## Calculated distance to the site's neighbours, gap between filled and empty levels and change in volume per atom for point defects in crystals that contain indium

For this part of the report, 15 point defects in crystals that contain indium were calculated with HSE06 in the unnamed plane-wave code, and their distance to the site's neighbours, gap between filled and empty levels and change in volume per atom are given in the table.

| crystal | crystal structure | defect | mean distance to neighbours (Å) | gap between filled and empty levels (eV) | change in volume (%) |
|---|---|---|---|---|---|
| In2CdO4 | spinel | 25% Ga | 2.0402 | 2.6 | -4.659 |
| In2Ge2O7 | C2/m | B-doped, cell of 33 atoms | 1.4816 | 2.5 | -3.171 |
| In2Si2O7 | C2/m | Mn-doped, cell of 33 atoms | 2.0547 | 3.2 | -1.748 |
| In4CuAg3Te8 | P-4 | As-doped, cell of 32 atoms | 2.5568 | 0.0 | -1.638 |
| InCdAgSe3 | Cm | Au-doped, cell of 36 atoms | 2.6639 | 0.0 | -0.675 |
| InCuSe2 | I-42d | 10% Be | 2.2868 | 0.0 | -0.243 |
| InGaZnO4 | R3m | Ag-doped, cell of 28 atoms | 2.1939 | 1.7 | -0.202 |
| InAs | wurtzite | 6.25% Si | 2.5743 | 0.0 | -0.105 |
| InBiO3 | R3c | Ge-doped, cell of 40 atoms | 2.3252 | 2.0 | -0.025 |
| Al4In3As7 | R3m | Si-doped, cell of 42 atoms | 2.4561 | 0.0 | 0.076 |
| In3CuP2Te2 | P-4m2 | Si-doped, cell of 32 atoms | 2.5597 | 0.0 | 0.358 |
| Mg2InSbN4 | Pmn2_1 | Na-doped, cell of 64 atoms | 2.3031 | 1.2 | 0.990 |
| GaInCuAgSe4 | I-4 | Zn-doped, cell of 32 atoms | 2.4967 | 0.0 | 1.694 |
| GaIn4SbP4 | R3m | Se-doped, cell of 30 atoms | 2.6995 | 0.0 | 1.901 |
| CuInS2 | I-42d | 25% Cd | 2.5513 | 0.0 | 6.470 |

I found that a larger distance to the site's neighbours usually went together with a smaller gap between filled and empty levels. This did not hold for Mn-doped In2Si2O7 and B-doped In2Ge2O7. The distance to the site's neighbours of Mn-doped In2Si2O7 was larger, 2.0547 Å against 1.4816 Å, yet its gap between filled and empty levels was larger, 3.2 eV against 2.5 eV. For InCuSe2 with 10% Be and Ge-doped InBiO3, the distance to the site's neighbours was nearly equal, 2.2868 Å against 2.3252 Å, yet the gap between filled and empty levels differed clearly, 0.0 eV against 2.0 eV.